Calculated volume per atom, band gap on the k-point mesh and net spin moment per atom of crystals that contain oxygen

For 8 crystals that contain oxygen, the volume per atom, band gap on the k-point mesh and net spin moment per atom were calculated with PBE+U, using VASP 6.6.1. The results are given in the following table. A gap below 0.1 eV counts as zero.

```
crystal            volume per atom (Å³)  gap on the k-point mesh (eV)  net moment per atom (μB)
CaCrOF4 (Fdd2)                    14.82                          1.42                     0.286
Lu3YFe4O12 (Pm)                   11.22                          2.93                     0.000
V3In2O8 (P4bm)                    17.88                          1.98                     0.077
Rb3FeSi2O7 (C2/c)                 18.22                          2.92                     0.000
ZnFeSi2O6 (C2/c)                  11.72                          2.76                     0.400
Sr4TaMnO8 (Cmmm)                  14.62                          1.29                     0.000
Ca3ScFeO6 (R-3c)                  12.50                          2.48                     0.000
GdNbO4 (C2/c)                     13.19                          3.53                     1.167
```

Ordering the crystals by net spin moment per atom did not bring their band gap on the k-point mesh into any evident pattern.